Calculations with PBE in ABINIT gave the effective hole mass, minimum direct gap and effective electron mass of 14 crystals of space group P3m1. The table below shows the results. The calculations used structures relaxed beforehand with PBEsol. The mean atomic mass was not computed in the calculations. It is derived from the formula.

```
crystal	hole mass (mₑ)	minimum direct gap (eV)	electron mass (mₑ)	mean atomic mass (u)
InBN2	0.4	0.868	0.18	38
ZnCd5Se4S2	0.3	0.694	0.09	84
CdPbTeSe	0.5	1.375	0.17	132
Cd5HgTe6	0.1	0.382	0.04	127
ZnSiN2	0.7	0.773	0.24	30
YScGaN3	0.6	1.799	0.36	41
LuCuNCl	2.0	2.130	0.46	72
AlGa2P3	0.2	1.957	0.37	43
LuCuBrN	2.0	1.897	0.35	83
Al2InP3	0.3	1.929	0.35	44
Zn2SeS	0.4	1.518	0.14	60
AlGaInP3	0.3	1.141	0.12	51
AlGaBN3	0.6	3.361	0.41	25
Si7SnC8	0.6	2.582	0.38	26
```

The table shows a tendency. The larger the effective electron mass, the larger the minimum direct gap, in most cases. Compare ZnSiN2 and Zn2SeS. The effective electron mass is 0.24 mₑ for ZnSiN2 and 0.14 mₑ for Zn2SeS. The minimum direct gap is 0.773 eV for ZnSiN2 and 1.518 eV for Zn2SeS. So ZnSiN2 has the larger effective electron mass but the smaller minimum direct gap. The 3 crystals that contain cadmium have a mean effective electron mass of 0.10 mₑ. The others have a mean of 0.31 mₑ.